The table holds calculated band gaps for 10 crystals of space group P3m1 that contain selenium. The method was PBE, and the program was FLEUR. The structures used here come from an earlier relaxation with r2SCAN. Unlike the other values, the mean atomic mass follows directly from the formula.

```
crystal     band gap (eV)  mean atomic mass (u)
HgCdSe2             0.000                117.74
MgHg2Te2Se          0.000                126.61
CdHgTeSe            0.000                129.89
Hg2TeSe             0.000                151.94
Hg4Te2SeS           0.000                146.07
Cd2TeSe             0.161                107.85
Cd3HgSe2S2          0.259                 94.99
MgCdHgSe3           0.277                 95.70
ZnCdSeS             0.804                 72.21
Ca3SiSe             0.805                 45.46
```

Crystals with a larger band gap mostly have a lower mean atomic mass. Not every pair follows the trend. Take MgCdHgSe3 and Cd3HgSe2S2, with a band gap of 0.277 eV and 0.259 eV. The mean atomic mass values are 95.70 u and 94.99 u. So the mean atomic mass of MgCdHgSe3 is higher, against the trend.